# Crystals that contain titanium: calculated minimum optical phonon frequency, mean nearest-neighbour distance and maximum zone-centre phonon frequency without LO shift

The table lists the minimum optical phonon frequency, mean nearest-neighbour distance and maximum zone-centre phonon frequency without LO shift of 7 crystals that contain titanium, calculated with PET-OMat-S in UPET.

```
crystal    structure  min. optical phonon at Γ (cm⁻¹)  mean nearest-neighbour distance (Å)  max. phonon at Γ, no LO shift (cm⁻¹)
Ti2SiC        Pmc2_1                               60                                 2.19                                   509
TiVMnCo         P4mm                              153                                 2.51                                   348
TiC          WC type                             -121                                 2.21                                   414
TiV3O8          Pmmm                              -92                                 1.94                                   770
ZrTi6CrC4      P-6m2                               18                                 2.24                                   658
TiRu4Mo3        Cmmm                               92                                 2.60                                   278
Ti6AlNi         Pm-3                              123                                 2.53                                   311
```

On the whole, the mean nearest-neighbour distance tends to be larger where the minimum optical phonon frequency is higher. TiVMnCo and TiRu4Mo3 run against this trend. The minimum optical phonon frequency of TiVMnCo is higher (153 cm⁻¹ versus 92 cm⁻¹), while its mean nearest-neighbour distance is smaller (2.51 Å versus 2.60 Å). In terms of minimum optical phonon frequency, TiVMnCo comes top with 153 cm⁻¹ and TiC bottom with -121 cm⁻¹.

A negative value in this table denotes an imaginary frequency, which indicates that the structure is not stable in this form.